**Exercise: volume per atom and shortest interatomic distance across crystals with the rock-salt structure**

The table below lists the calculated volume per atom and shortest interatomic distance of 20 crystals with the rock-salt structure, obtained with r2SCAN in the unnamed code.

\begin{tabular}{lrr}
\hline
crystal & volume per atom (Å³) & shortest distance (Å) \\
\hline
LiH & 8.0 & 2.00 \\
MgO & 9.3 & 2.10 \\
TiN & 9.5 & 2.12 \\
FeO & 9.7 & 2.13 \\
MnO & 11.0 & 2.23 \\
ZrN & 12.1 & 2.29 \\
FeGe & 15.8 & 2.51 \\
MgS & 17.6 & 2.60 \\
GaAs & 18.9 & 2.66 \\
BeTe & 19.4 & 2.69 \\
YP & 22.9 & 2.84 \\
YSi & 24.8 & 2.92 \\
NaBr & 26.3 & 2.97 \\
PbS & 26.6 & 2.99 \\
SnSe & 27.3 & 3.01 \\
InSb & 28.2 & 3.04 \\
PbSe & 29.5 & 3.09 \\
LuBi & 29.8 & 3.10 \\
KCl & 31.1 & 3.15 \\
NaI & 33.7 & 3.23 \\
\hline
\end{tabular}

The volume per atom ranges from 8.0 Å³ for LiH up to 33.7 Å³ for NaI. Ranked by volume per atom, the crystals fall into precisely the sequence they have when ranked by shortest interatomic distance. Among the crystals, 3 contain oxygen. Their mean volume per atom is 10.0 Å³, while that of the others is 22.4 Å³.